# Crystals that contain nickel: degree of spin polarisation near the Fermi level, density of states near the Fermi level and maximum atomic spin moment

Calculations with PBEsol in FLEUR MaX-R8.1 supplied the degree of spin polarisation near the Fermi level, density of states near the Fermi level and maximum atomic spin moment for the 8 crystals that contain nickel listed here. The atomic positions and cell shapes come from a prior relaxation at the PBE level.

```
crystal             degree of spin polarisation (%)  DOS within 0.2 eV of the Fermi level (states/eV per atom)  max. spin moment of an atom (μB)
Fe2Co3Ni5 (P4/mmm)                               78                                                        1.4                             2.795
NiPd (P3m1)                                      73                                                        1.7                             0.888
Fe2Ni5Cu3 (P4/mmm)                               57                                                        1.0                             2.851
Fe5NiPt2 (Cmmm)                                  51                                                        0.9                             2.785
MnNi2Pt (C2/m)                                   47                                                        1.2                             3.368
CoNi2Ru (Cmmm)                                   36                                                        1.4                             1.833
NiPt2Ru (P4/mmm)                                 20                                                        1.4                             0.313
MnAl4CoNi4 (P4mm)                                 6                                                        0.5                             3.147
```

Broadly speaking, density of states near the Fermi level and maximum atomic spin moment move in opposite directions in this table. The trend fails for MnNi2Pt against Fe5NiPt2: MnNi2Pt leads in density of states near the Fermi level (1.2 states/eV per atom against 0.9 states/eV per atom), but its maximum atomic spin moment is larger (3.368 μB against 2.785 μB). Among these crystals, NiPd has the highest density of states near the Fermi level, at 1.7 states/eV per atom, and MnAl4CoNi4 the lowest, at 0.5 states/eV per atom.